We calculated change in volume per atom, substitution energy and distance to the site's neighbours for 8 zirconium-doped crystals that contain copper with PBEsol, running VASP. The values follow.

```
crystal    crystal structure                      defect  change in volume (%)  substitution energy (eV)  mean distance to neighbours (Å)
NbCuO3                  R-3c  Zr-doped, cell of 40 atoms                  0.97                     -1.35                             2.09
NaCu2            cubic Laves  Zr-doped, cell of 24 atoms                 -0.48                     -0.42                             2.95
LaCuSeO               P4/nmm  Zr-doped, cell of 32 atoms                 -1.73                      2.21                             2.06
Ti2CuS4               spinel  Zr-doped, cell of 28 atoms                  1.69                     -0.49                             2.54
TiNbAl5Cu             P4/mmm  Zr-doped, cell of 32 atoms                  1.49                     -0.13                             2.90
Cu2ZnSnS4              I-42m  Zr-doped, cell of 32 atoms                  2.91                     -0.61                             2.42
ScCuTeS                 Pmm2  Zr-doped, cell of 32 atoms                  0.05                      0.78                             2.43
CaCu5                 P6/mmm  Zr-doped, cell of 36 atoms                 -1.32                      0.50                             3.04
```

Broadly, change in volume per atom falls as substitution energy rises. An exception is Zr-doped Ti2CuS4. Its substitution energy, -0.49 eV, is higher than that of Zr-doped NbCuO3, -1.35 eV, but its change in volume per atom, 1.69 %, is larger than the 0.97 % of Zr-doped NbCuO3. Split by whether they contain sulfur, the crystals give mean changes in volume per atom of 1.55 % for the 3 that do and -0.21 % for the others.

Defect energies are for neutral defects, with atoms exchanged with the pure elements.